Fermi velocity, volume per atom and lattice parameter c for a set of crystals of the WC type

The table lists the Fermi velocity, volume per atom and lattice parameter c of 10 crystals of the WC type, calculated with revPBE in SIESTA. Unlike the other columns, the mean atomic mass follows directly from the formula.

| crystal | mean atomic mass (u) | mean Fermi velocity (×10⁵ m/s) | volume per atom (Å³) | c (Å) |
|---|---|---|---|---|
| CdAg | 110.1 | 12.61 | 20.12 | 4.8405 |
| ZnCd | 88.9 | 12.06 | 19.34 | 4.8915 |
| CdPd | 109.4 | 8.13 | 18.37 | 4.4708 |
| MoGe | 84.3 | 3.75 | 16.43 | 3.6694 |
| NbP | 61.9 | 2.99 | 16.25 | 3.3508 |
| TaP | 106.0 | 4.08 | 16.08 | 3.3409 |
| WP | 107.4 | 6.50 | 14.85 | 3.2218 |
| MoP | 63.5 | 5.92 | 14.72 | 3.2076 |
| TaC | 96.5 | 3.60 | 11.72 | 2.8820 |
| MoC | 54.0 | 5.46 | 10.50 | 2.8335 |

The largest volume per atom in the table belongs to CdAg, at 20.12 Å³. The smallest volume per atom belongs to MoC, at 10.50 Å³. The lattice parameter c and the volume per atom generally rise together across the table.

The tendency does not hold for ZnCd and CdAg. The lattice parameter c of ZnCd is larger, 4.8915 Å against 4.8405 Å, but its volume per atom, 19.34 Å³, is smaller than that of CdAg, 20.12 Å³. The 3 crystals that contain cadmium have a mean volume per atom of 19.28 Å³, the others one of 14.36 Å³.